# Computed band gaps for crystals that contain oxygen

The table below collects the band gaps for 10 crystals that contain oxygen, computed with PBE+D4 in CP2K 2026.2. Just so it's clear where the structures come from, they had been relaxed with r2SCAN beforehand, not with the method used for these values. Keep in mind that the mean atomic mass is not an output of the calculations, because the formula fixes it.

| crystal | structure | mean atomic mass (u) | band gap (eV) |
|---|---|---|---|
| CdO | rock salt | 64.20 | 0.0 |
| Zn3CdO4 | I-42m | 46.57 | 0.3 |
| Au2O3 | Fdd2 | 88.39 | 0.9 |
| Na2TeO3 | Pma2 | 36.93 | 2.6 |
| As2O3 | Fdd2 | 39.57 | 3.7 |
| ZnCO3 | R-3c | 25.08 | 3.7 |
| Mg2SiO4 | Pbam | 20.10 | 4.8 |
| MgO | rock salt | 20.15 | 4.8 |
| Mg2SiO4 | Pnma | 20.10 | 4.9 |
| Mg2SiO4 | spinel | 20.10 | 5.2 |

On the whole, mean atomic mass and band gap pull in opposite directions, in the sense that crystals whose mean atomic mass is higher mostly have a smaller band gap. Take Au2O3 and CdO, though. The mean atomic mass of Au2O3 is higher, 88.39 u to 64.20 u, but its band gap, at 0.9 eV, is larger than the 0.0 eV of CdO. Nothing in the table has a band gap above that of Mg2SiO4 (spinel), 5.2 eV, or below that of CdO, 0.0 eV. So with PBE+D4, expect band gaps that are usually below what is measured.